A comparison of crystals that contain antimony by shear modulus, formation energy and Debye temperature

For this report I calculated the shear modulus, formation energy and Debye temperature of 17 crystals that contain antimony with SevenNet-l3i5, using SevenNet, and the results are collected in the table.

| crystal | structure | shear modulus (GPa) | formation energy (eV/atom) | elastic Debye temperature (K) |
|---|---|---|---|---|
| AlGa2InSb3As | Cm | 18.10 | -0.1736 | 203.80 |
| SbAsO5 | C2/c | 38.17 | -1.2207 | 392.81 |
| B4SbAs5 | R3m | 28.41 | 0.0513 | 299.95 |
| Al3SbAs2 | C222_1 | 26.04 | -0.3612 | 296.34 |
| Sr4Sb2O | I4/mmm | 18.42 | -1.5863 | 210.14 |
| Na2Ca6BiSbO12 | R-3 | 41.56 | -2.2596 | 424.36 |
| Th5Sb3 | P6_3/mcm | 21.40 | -0.6857 | 153.61 |
| AlGa3In2Sb3As3 | P1 | 20.82 | -0.2199 | 219.96 |
| Fe3Sb | Cu3Au type | 37.21 | 0.0877 | 288.85 |
| VSbSe4 | Imma | 10.88 | -0.3929 | 162.71 |
| Al2SbAs | P-4m2 | 22.73 | -0.3023 | 270.61 |
| NaLi2Sb | Heusler | 9.97 | -0.5763 | 214.41 |
| In2SbP | R3m | 18.90 | -0.1350 | 204.28 |
| Al5SbAs3P | R3m | 29.72 | -0.4361 | 333.98 |
| In7SbAs2P4 | Cm | 26.19 | -0.2088 | 248.93 |
| Al4In4Sb3AsP4 | Cm | 25.45 | -0.2656 | 268.51 |
| GaInSb2 | R-3m | 13.23 | 0.0136 | 158.56 |

I found the highest Debye temperature for Na2Ca6BiSbO12, at 424.36 K, while the lowest belongs to Th5Sb3, at 153.61 K. There is a rough trend in the table. The crystals with a higher Debye temperature usually also have a higher shear modulus.

An example that breaks the pattern is NaLi2Sb compared with Th5Sb3. Its Debye temperature (214.41 K) is higher than that of Th5Sb3 (153.61 K), and still its shear modulus (9.97 GPa) is lower than the 21.40 GPa of Th5Sb3. The 3 crystals that contain oxygen have a mean Debye temperature of 342.44 K, while the others have a mean of 237.46 K.